**Table of band gap and mean nearest-neighbour distance for crystals that contain cadmium**

I ran LDA calculations in CP2K for 9 crystals that contain cadmium, and the table collects their band gap and mean nearest-neighbour distance. The mean atomic mass is not a calculated result. It follows from the formula.

```json
[
  {"crystal": "GaCdBiTe (R3m)", "band gap (eV)": 0.000, "mean atomic mass (u)": 129.68, "mean nearest-neighbour distance (Å)": 2.7049},
  {"crystal": "ZnCd2S3 (I-4m2)", "band gap (eV)": 1.098, "mean atomic mass (u)": 64.40, "mean nearest-neighbour distance (Å)": 2.4128},
  {"crystal": "CdGeP2 (I-42d)", "band gap (eV)": 0.923, "mean atomic mass (u)": 61.75, "mean nearest-neighbour distance (Å)": 2.3647},
  {"crystal": "Y2CdSe4 (P3m1)", "band gap (eV)": 0.219, "mean atomic mass (u)": 86.59, "mean nearest-neighbour distance (Å)": 2.6108},
  {"crystal": "Cd3Sb2 (Pn-3m)", "band gap (eV)": 0.000, "mean atomic mass (u)": 116.15, "mean nearest-neighbour distance (Å)": 2.8862},
  {"crystal": "CdSe2 (Pa-3)", "band gap (eV)": 0.493, "mean atomic mass (u)": 90.12, "mean nearest-neighbour distance (Å)": 2.5088},
  {"crystal": "Zn2CdSeS2 (I-4m2)", "band gap (eV)": 1.171, "mean atomic mass (u)": 64.38, "mean nearest-neighbour distance (Å)": 2.3671},
  {"crystal": "MgCdNF (P3m1)", "band gap (eV)": 0.000, "mean atomic mass (u)": 42.43, "mean nearest-neighbour distance (Å)": 2.0362},
  {"crystal": "Cd4SeS3 (P-43m)", "band gap (eV)": 0.709, "mean atomic mass (u)": 78.10, "mean nearest-neighbour distance (Å)": 2.5285}
]
```

- Mean nearest-neighbour distance ranges from 2.0362 Å for MgCdNF up to 2.8862 Å for Cd3Sb2.
- As a rule, the higher the mean atomic mass, the larger the mean nearest-neighbour distance, although the trend is not strict.
- One case against the trend: for GaCdBiTe the mean atomic mass is 129.68 u and the mean nearest-neighbour distance is 2.7049 Å, for Cd3Sb2 the mean atomic mass is 116.15 u and the mean nearest-neighbour distance is 2.8862 Å. The higher mean atomic mass here comes with the smaller mean nearest-neighbour distance.

Not every crystal here is known to be makeable. Calculations like these don't answer that question, and some of the crystals exist only on paper.